# Computed entropy at 298 K, birefringence, bulk modulus and basal-plane thermal expansion coefficient at 300 K for crystals of space group I4_1/amd

Listed below are the entropy at 298 K, birefringence, bulk modulus and basal-plane thermal expansion coefficient at 300 K of 7 crystals of space group I4_1/amd, as calculated with PBEsol in VASP 6.6.1.

| crystal | entropy at 298 K (J/(K·mol of atoms)) | birefringence, extraordinary less ordinary index | bulk modulus (GPa) | basal-plane thermal expansion coefficient at 300 K (×10⁻⁶/K) |
|---|---|---|---|---|
| SrCu2O2 | 31 | −0.09 | 84 | 27.85 |
| LuPO4 | 17 | 0.10 | 157 | 4.16 |
| YPO4 | 16 | 0.11 | 147 | 4.34 |
| LaPO4 | 18 | 0.12 | 124 | 4.00 |
| CaCrO4 | 20 | 0.12 | 78 | 5.04 |
| ScPO4 | 14 | 0.14 | 167 | 5.40 |
| ZrCO4 | 12 | 0.16 | 218 | 5.55 |

On the whole, entropy at 298 K and birefringence move in opposite directions: where the entropy at 298 K is higher, the birefringence tends to be lower. Not every pair follows this. CaCrO4 has a higher entropy at 298 K than LuPO4, 20 J/(K·mol of atoms) against 17 J/(K·mol of atoms), yet its birefringence is higher: 0.12 against 0.10. At the top end of the birefringence range stands ZrCO4 with 0.16. The bottom end is SrCu2O2 with -0.09. Along ScPO4 0.14, YPO4 0.11, LaPO4 0.12, where one element moves down its group of the periodic table, the birefringence follows no single direction.